For this report I calculated the density, mean nearest-neighbour distance and lattice parameter c of 9 crystals of space group I422 with WC, using SIESTA 5.4.2, and the results are collected in the table.

```
crystal  density (g/cm³)  mean nearest-neighbour distance (Å)  c (Å)
In4CuPd            8.789                                2.786  5.373
Na4MgCu            1.808                                3.053  5.418
In4CuAu            9.616                                2.826  5.359
In4CuAg            8.418                                2.825  5.365
In4NiCu            8.670                                2.718  5.248
Na4MgAu            3.126                                3.061  5.461
Al4CuPt            6.567                                2.573  4.948
Na4MgAg            2.146                                3.113  5.622
Na4MgCd            2.063                                3.191  5.921
```

- I found the largest lattice parameter c for Na4MgCd, at 5.921 Å, while the smallest belongs to Al4CuPt, at 4.948 Å.
- As far as I can see, the mean nearest-neighbour distance tends to be larger where the lattice parameter c is larger, with some exceptions.
- An example that breaks the pattern is In4CuPd compared with In4CuAu. Its lattice parameter c (5.373 Å) is larger than that of In4CuAu (5.359 Å), and still its mean nearest-neighbour distance (2.786 Å) is smaller than the 2.826 Å of In4CuAu.
- Averaged over the 6 crystals that contain copper, the lattice parameter c is 5.285 Å. For the remaining crystals the average is 5.668 Å.